**Table of surface energy, band gap and density of states near the Fermi level for films that contain phosphorus**

The following table contains the calculated surface energy, band gap and density of states near the Fermi level for 12 films that contain phosphorus. All values were obtained with PBE in VASP.

| crystal | crystal structure | film | surface energy (J/m²) | band gap (eV) | DOS within 0.2 eV of the Fermi level (states/eV per atom) |
|---|---|---|---|---|---|
| MoAsP(010) | Cmc2_1 | 5.8 Å | 0.936 | 0.000 | 0.8 |
| Sc5PN4(001) | I4/m | 7.1 Å | 0.693 | 0.000 | 0.0 |
| TiMoP2(010) | Imm2 | 5.0 Å | 2.434 | 0.000 | 0.8 |
| MnNiP(010) | Pnma | 3.4 Å | 1.625 | 0.000 | 0.7 |
| Nb4PBr(110) | P4mm | 9.5 Å | 1.028 | 0.000 | 0.7 |
| Mo2AsP(100) | Pmn2_1 | 8.3 Å | 1.737 | 0.000 | 0.8 |
| WP2(010) | Cmc2_1 | 22.4 Å | 1.406 | 0.000 | 0.3 |
| TaVP2(100) | Imm2 | 8.1 Å | 2.697 | 0.000 | 0.8 |
| BaAl2P2(11-20) | P6_3/mmc | 6.0 Å | 0.698 | 0.000 | 0.2 |
| BaNi2P2(100) | I4/mmm | 4.0 Å | 0.720 | 0.000 | 0.5 |
| ZrNiP2(100) | P4/nmm | 7.2 Å | 1.556 | 0.000 | 0.7 |
| TaNbAsP(11-20) | P3m1 | 10.1 Å | 2.171 | 0.000 | 0.5 |

Among these crystals, the surface energy reached its maximum of 2.697 J/m² for TaVP2(100) and its minimum of 0.693 J/m² for Sc5PN4(001). The surface energy tended to be higher where the density of states near the Fermi level was higher, with some exceptions. Compared with TaNbAsP(11-20), MoAsP(010) had a higher density of states near the Fermi level (0.8 states/eV per atom against 0.5 states/eV per atom) but a lower surface energy (0.936 J/m² against 2.171 J/m²), contrary to the trend.